# A table of band gap and refractive index for crystals of three elements

Using PBEsol in Quantum ESPRESSO 7.5, we calculated the band gap and refractive index of 8 crystals of three elements, and the results are listed below.

```
crystal               band gap (eV)  long-wavelength refractive index
LiGaC (half-Heusler)          0.940                               3.0
B4PN3 (Pm)                    0.745                               2.7
Sc2SO2 (P6_3/mmc)             1.939                               2.5
Ca3SeS2 (P-3m1)               1.925                               2.3
NaTaO3 (R3c)                  2.712                               2.3
Sc2Ti2O7 (C2/m)               3.689                               2.2
Ba2SrCl6 (P-62m)              4.227                               1.9
KLi3Br4 (Pm-3m)               4.119                               1.8
```

There is a general tendency for the band gap to be smaller in crystals whose refractive index is higher. Exceptions exist. For LiGaC, the refractive index is 3.0 and the band gap 0.940 eV, for B4PN3 they are 2.7 and 0.745 eV, so the refractive index of LiGaC is higher while its band gap is larger. The largest band gap in the table belongs to Ba2SrCl6 (4.227 eV). The smallest band gap belongs to B4PN3 (0.745 eV).